The table lists density and mean nearest-neighbour distance for 10 crystals of three elements. All values were calculated with LDA in SIESTA 5.4.2.

\begin{tabular}{lrrr}
\hline
crystal & structure & density (g/cm³) & mean nearest-neighbour distance (Å) \\
\hline
Li2AuSb & F-43m & 8.17 & 2.80 \\
Mg4GeSn & P4/mmm & 3.48 & 2.79 \\
AlGaBi2 & P3m1 & 6.79 & 2.73 \\
WMoTe4 & P-6m2 & 9.06 & 2.72 \\
HfPI & P3m1 & 7.40 & 2.65 \\
InNiSn2 & P-6m2 & 7.94 & 2.64 \\
Si4GeSn & C222\_1 & 3.75 & 2.41 \\
Ga7As5N2 & R3m & 5.53 & 2.23 \\
TaWN2 & P3m1 & 13.54 & 1.96 \\
LiTaO3 & Cmcm & 5.87 & 1.88 \\
\hline
\end{tabular}

In these data, the density does not follow the mean nearest-neighbour distance in any clear way. With a mean nearest-neighbour distance of 2.80 Å, Li2AuSb nearly matches Mg4GeSn at 2.79 Å. The density is 8.17 g/cm³ for Li2AuSb but 3.48 g/cm³ for Mg4GeSn.